### Lattice parameter a, density and band gap for a set of crystals of space group P3m1 that contain selenium

Each row gives the calculated lattice parameter a, density and band gap of one of 12 crystals of space group P3m1 that contain selenium (SCAN, VASP 6.6.1).

```
crystal   a (Å)  density (g/cm³)  band gap (eV)
Zn3Se2S    3.93              5.0            1.9
La2HSeSF   4.14              5.8            2.3
Cd4SeS3    4.19              5.0            1.2
Hg4SeS3    4.22              7.6            0.0
Cd3Se2S    4.26              5.3            1.0
Hg3Se2S    4.29              7.8            0.0
Cd4Se3S    4.29              5.4            1.0
MgCd2Se3   4.30              4.8            1.4
Hg4Se3S    4.30              7.9            0.0
Mg4Te3Se   4.48              3.7            2.6
Cd4Te3Se   4.55              5.7            0.7
Pb4Te3Se   5.38              6.5            1.3
```

No clear link between lattice parameter a and band gap appears in these values. Down one group (Zn3Se2S 3.93 Å, Cd3Se2S 4.26 Å, Hg3Se2S 4.29 Å), the lattice parameter a increases at every step. With lattice parameter a 4.14 Å for La2HSeSF and 4.19 Å for Cd4SeS3, the two are close, yet their band gaps differ clearly: 2.3 eV against 1.2 eV. Mean lattice parameter a: 4.80 Å for the 3 crystals that contain tellurium, 4.21 Å for the rest.